Calculated Debye temperature, mean nearest-neighbour distance and estimated Vickers hardness for crystals that contain silicon

Here we turn to 8 crystals that contain silicon. Their Debye temperature, mean nearest-neighbour distance and estimated Vickers hardness, as calculated with PET-MAD-S 1.6 in UPET, are listed in the table that follows.

| crystal | structure | elastic Debye temperature (K) | mean nearest-neighbour distance (Å) | estimated Vickers hardness (GPa) |
|---|---|---|---|---|
| SiC7 | P-43m | 1763.21 | 1.63 | 54 |
| Si9GeC4 | Cm | 732.61 | 1.95 | 14 |
| Si7C | I-42m | 683.28 | 2.09 | 11 |
| SiSn3C4 | P-43m | 553.59 | 2.02 | 16 |
| Si2GeSnC2 | I-4m2 | 550.77 | 2.07 | 13 |
| Si5Ge8Sn3 | Pmm2 | 328.89 | 2.46 | 6 |
| Si3Ge4Sn3 | R3m | 292.67 | 2.50 | 5 |
| Si2Ge3Sn3 | Cm | 270.90 | 2.51 | 4 |

The table suggests that the mean nearest-neighbour distance generally runs against the Debye temperature: crystals whose Debye temperature is higher mostly have a mean nearest-neighbour distance that is smaller. Looking closely, Si7C and SiSn3C4 do not fit the pattern. The Debye temperature is 683.28 K for Si7C and 553.59 K for SiSn3C4, while the mean nearest-neighbour distance is 2.09 Å for Si7C and 2.02 Å for SiSn3C4, so the mean nearest-neighbour distance of Si7C is larger.